Crystals that contain oxygen: density and mean nearest-neighbour distance

Calculated values (MACE-MPA-0, MACE) of the density and mean nearest-neighbour distance for 13 crystals that contain oxygen follow. The mean atomic mass column follows directly from each formula.

\begin{tabular}{lrrr}
\hline
crystal & density (g/cm³) & mean atomic mass (u) & mean nearest-neighbour distance (Å) \\
\hline
La2TeSO2 (Aem2) & 6.043 & 78.25 & 2.42 \\
Cd2TeO (P3m1) & 6.040 & 92.10 & 2.39 \\
Sr3CaHf2Sn2O12 (P-4) & 6.649 & 54.47 & 2.17 \\
Ru2Pb2O5 (P4/mmm) & 9.223 & 77.39 & 2.16 \\
La3Al2RuO9 (Cmmm) & 6.833 & 47.72 & 2.05 \\
Sr2SbPO6 (Fm-3m) & 5.460 & 42.40 & 2.02 \\
TiTaO4 (Cmmm) & 7.093 & 48.80 & 2.02 \\
ScTaO4 (C2/c) & 7.057 & 48.32 & 1.95 \\
Ti3GeO8 (Cmmm) & 4.567 & 28.69 & 1.94 \\
YTi2TaO8 (I-4m2) & 5.362 & 41.13 & 1.88 \\
Hf2WSiO8 (P3m1) & 3.711 & 58.07 & 1.79 \\
ScGaSiGeO7 (P1) & 4.225 & 29.76 & 1.76 \\
SO3 (R-3c) & 4.059 & 20.01 & 1.72 \\
\hline
\end{tabular}

Of all entries, La2TeSO2 has the largest mean nearest-neighbour distance, at 2.42 Å, and SO3 the smallest, at 1.72 Å. Crystals with a higher mean atomic mass mostly have a larger mean nearest-neighbour distance as well. An exception: Hf2WSiO8, with mean atomic mass 58.07 u, has a mean nearest-neighbour distance of 1.79 Å, while Sr2SbPO6, with mean atomic mass 42.40 u, has 2.02 Å. So Hf2WSiO8 has the higher mean atomic mass, but its mean nearest-neighbour distance is smaller.